**Table of minimum optical phonon frequency and maximum zone-centre phonon frequency without LO shift for crystals of space group P3m1**

The table lists the minimum optical phonon frequency and maximum zone-centre phonon frequency without LO shift of 11 crystals of space group P3m1, calculated with rVV10 in the unnamed plane-wave code.

\begin{tabular}{lrr}
\hline
crystal & min. optical phonon at Γ (cm⁻¹) & max. phonon at Γ, no LO shift (cm⁻¹) \\
\hline
Al3GaSbN3 & 39.58 & 733.44 \\
W2MoO6 & 21.44 & 697.18 \\
Ga2BrN & -26.27 & 586.50 \\
AlGaSbP & 54.07 & 400.14 \\
Mo4Te5S3 & 16.40 & 382.38 \\
TiTeS & 108.11 & 329.81 \\
Hf2SeS3 & 22.37 & 313.53 \\
ZrHfSe2S2 & 24.13 & 307.24 \\
HfTeS & 83.50 & 268.98 \\
SnAsBr & 22.11 & 195.70 \\
ZnPbSe2 & 19.45 & 188.92 \\
\hline
\end{tabular}

No clear relation between the maximum zone-centre phonon frequency without LO shift and the minimum optical phonon frequency is apparent in this table. Among the listed crystals, the minimum optical phonon frequency is highest for TiTeS (108.11 cm⁻¹) and lowest for Ga2BrN (−26.27 cm⁻¹).

By convention, imaginary frequencies are given here as negative numbers. Where one occurs, the structure is not stable in the form considered.